Comparison of band gap, electron affinity and ionisation energy across films that contain oxygen

For 15 films that contain oxygen, the band gap, electron affinity and ionisation energy were calculated with BLYP in SIESTA. The results follow. Prior to the calculations, each structure was relaxed using PBEsol.

| crystal | crystal structure | film | band gap (eV) | electron affinity (eV) | ionisation energy (eV) |
|---|---|---|---|---|---|
| TiO2(100) | C2/m | 5.8 Å | 3.375 | 4.19 | 7.56 |
| HfO2(110) | I4_1/amd | 7.0 Å | 3.437 | 2.10 | 5.54 |
| Ti2O3(10-11) | R-3c | 4.2 Å | 0.333 | 2.83 | 3.16 |
| GaCuO2(100) | Pna2_1 | 5.3 Å | 0.526 | 4.06 | 4.58 |
| Li2NbBiO6(11-20) | R-3 | 10.4 Å | 0.879 | 6.04 | 6.92 |
| YTaO4(010) | P2/c | 10.8 Å | 4.122 | 3.10 | 7.22 |
| ZrTiPb2O6(010) | Amm2 | 12.0 Å | 2.490 | 2.59 | 5.08 |
| ScInO3(11-20) | R3c | 5.4 Å | 2.051 | 4.10 | 6.15 |
| TaNO(010) | P2_1/c | 7.5 Å | 0.737 | 2.11 | 2.85 |
| Ga2O3(0001) | R-3c | 4.5 Å | 2.409 | 3.59 | 6.00 |
| LuYO3(11-20) | P3m1 | 7.2 Å | 2.967 | 1.03 | 3.99 |
| GeSnO4(010) | Cmmm | 6.6 Å | 1.266 | 6.13 | 7.40 |
| NbGaO4(100) | I-4m2 | 5.7 Å | 1.870 | 4.36 | 6.23 |
| NbCoO4(100) | C2/m | 5.8 Å | 0.240 | 6.48 | 6.72 |
| Ag2O(111) | Pn-3m | 8.1 Å | 0.634 | 4.23 | 4.87 |

No crystal in the table exceeds the ionisation energy of TiO2(100), which is 7.56 eV. None falls below that of TaNO(010), which is 2.85 eV. Where the ionisation energy is higher, the electron affinity is mostly larger too. YTaO4(010) and Ag2O(111) depart from this. YTaO4(010) has the higher ionisation energy (7.22 eV against 4.87 eV), yet its electron affinity is smaller (3.10 eV against 4.23 eV).